PBE calculations in VASP give the maximum atomic spin moment, mean nearest-neighbour distance and density of the 10 crystals of space group Cmcm that contain nickel listed here.

```
crystal   max. spin moment of an atom (μB)  mean nearest-neighbour distance (Å)  density (g/cm³)
GdNi                                  6.85                                 2.74             8.68
MnNi2Ge2                              3.48                                 2.40             7.41
FeNi2                                 2.74                                 2.48             8.58
Fe2Ni                                 2.58                                 2.49             8.22
LiVNiO4                               1.54                                 1.80             4.01
Ni2CuO3                               1.41                                 2.05             6.64
RbKNiO2                               1.21                                 2.15             3.21
CeFeNiSi                              0.39                                 2.48             7.19
Al2CoNi                               0.32                                 2.47             5.99
K2NiAs2                               0.00                                 2.76             3.48
```

The maximum atomic spin moment mostly rises with the density: a higher density tends to mean a larger maximum atomic spin moment. Against this tendency, CeFeNiSi has a higher density than LiVNiO4 (7.19 g/cm³ against 4.01 g/cm³) and yet a smaller maximum atomic spin moment (0.39 μB against 1.54 μB). Al2CoNi and RbKNiO2 also run against the tendency, since the density is higher for Al2CoNi (5.99 g/cm³ against 3.21 g/cm³) but the maximum atomic spin moment of Al2CoNi (0.32 μB) is smaller than that of RbKNiO2 (1.21 μB). The maximum atomic spin moment is largest for GdNi and smallest for K2NiAs2, at 6.85 μB and 0.00 μB.